# Lattice parameter a, formation energy and maximum zone-centre phonon frequency without LO shift of crystals of space group P3m1 that contain sulfur

We ran PBEsol calculations in VASP on 8 crystals of space group P3m1 that contain sulfur, and what you see in the table are the resulting lattice parameter a, formation energy and maximum zone-centre phonon frequency without LO shift.

```
crystal	a (Å)	formation energy (eV/atom)	max. phonon at Γ, no LO shift (cm⁻¹)
CaZn3S4	3.886	-1.01	374.13
Zn4SeS3	3.835	-0.77	335.94
Zn4TeS3	3.911	-0.65	334.36
Zn3Se2S	3.921	-0.70	308.06
Cd4SeS3	4.173	-0.60	292.42
Hg4SeS3	4.207	-0.17	278.11
Cd2PbSeS2	4.180	-0.47	256.16
Sn2SeS	3.958	-0.39	221.28
```

A crystal with a higher maximum zone-centre phonon frequency without LO shift here usually has a lower formation energy, though it isn't a strict rule. Not every crystal fits, though. Zn4TeS3 has a maximum zone-centre phonon frequency without LO shift of 334.36 cm⁻¹ against 308.06 cm⁻¹ for Zn3Se2S, but its formation energy, at -0.65 eV/atom, is higher than the -0.70 eV/atom of Zn3Se2S. Take Zn4SeS3 335.94 cm⁻¹, Cd4SeS3 292.42 cm⁻¹, Hg4SeS3 278.11 cm⁻¹. Only one element changes, down the group, and the maximum zone-centre phonon frequency without LO shift drops step by step.